Memo on Young's modulus, density of states near the Fermi level, longitudinal speed of sound and density of crystals of space group Cmcm

The Young's modulus, density of states near the Fermi level, longitudinal speed of sound and density of 9 crystals of space group Cmcm are tabulated below. I obtained them from calculations with r2SCAN, carried out in the unnamed plane-wave code.

```
crystal  Young's modulus (GPa)  DOS within 0.2 eV of the Fermi level (states/eV per atom)  longitudinal speed of sound (km/s)  density (g/cm³)
ThIr                      63.7                                                        0.6                               3.358             15.0
ThPt                      75.6                                                        0.6                               3.395             14.4
ThRh                      62.4                                                        0.6                               3.523             12.0
ThGa                     118.3                                                        0.8                               3.837              9.7
HfSi2                    238.1                                                        0.2                               5.757              8.0
ThAl                     100.9                                                        0.9                               3.959              8.0
NiB                      319.6                                                        0.3                               7.762              7.3
Al2Ru                    255.4                                                        0.3                               7.101              6.2
Li2In                     51.9                                                        0.3                               3.922              3.8
```

Sorting the table by longitudinal speed of sound puts most crystals in roughly the reverse order by density, so a higher longitudinal speed of sound usually means a lower density. I find that HfSi2 and Li2In break the tendency. HfSi2 has the higher longitudinal speed of sound (5.757 km/s to 3.922 km/s), while its density, 8.0 g/cm³, is higher than that of Li2In, 3.8 g/cm³.